The table below lists change in volume per atom, distance to the site's neighbours and maximum gap near the Fermi level for 9 point defects in crystals that contain magnesium, calculated with r2SCAN in the unnamed plane-wave code.

| crystal | crystal structure | defect | change in volume (%) | mean distance to neighbours (Å) | max. gap near the Fermi level (eV) |
|---|---|---|---|---|---|
| MgF2 | P4_2/mnm | In-doped, cell of 24 atoms | 7.0 | 2.2422 | 4.83 |
| MgAl2O4 | spinel | S-doped, cell of 56 atoms | 2.3 | 2.2624 | 5.15 |
| MgCdSeS | Pmm2 | Br-doped, cell of 32 atoms | 1.9 | 2.8347 | 2.02 |
| MgO | rock salt | 3.7% Nb | 1.6 | 2.2183 | 3.99 |
| Mg3ZnO4 | Cmmm | Al-doped, cell of 48 atoms | 1.0 | 1.9790 | 3.99 |
| MgTiNi2Sb2 | I-42d | 25% Te | 0.5 | 2.8286 | 0.44 |
| MgSe | zinc blende | Mo-doped, cell of 54 atoms | 0.2 | 2.6185 | 1.07 |
| MgZn5O6 | Cm | Al-doped, cell of 36 atoms | 0.0 | 1.7937 | 1.63 |
| Mg2CdSeS2 | Cmc2_1 | Be-doped, cell of 36 atoms | −2.3 | 2.2095 | 2.91 |

Change in volume per atom and maximum gap near the Fermi level tend to rise together: where change in volume per atom is larger, maximum gap near the Fermi level is usually larger. MgTiNi2Sb2 with 25% Te and Be-doped Mg2CdSeS2 run against this tendency. MgTiNi2Sb2 with 25% Te has the larger change in volume per atom, 0.5 % against −2.3 %, yet its maximum gap near the Fermi level is smaller: 0.44 eV against 2.91 eV. At the top of the maximum gap near the Fermi level range is S-doped MgAl2O4 with 5.15 eV. At the bottom is MgTiNi2Sb2 with 25% Te with 0.44 eV.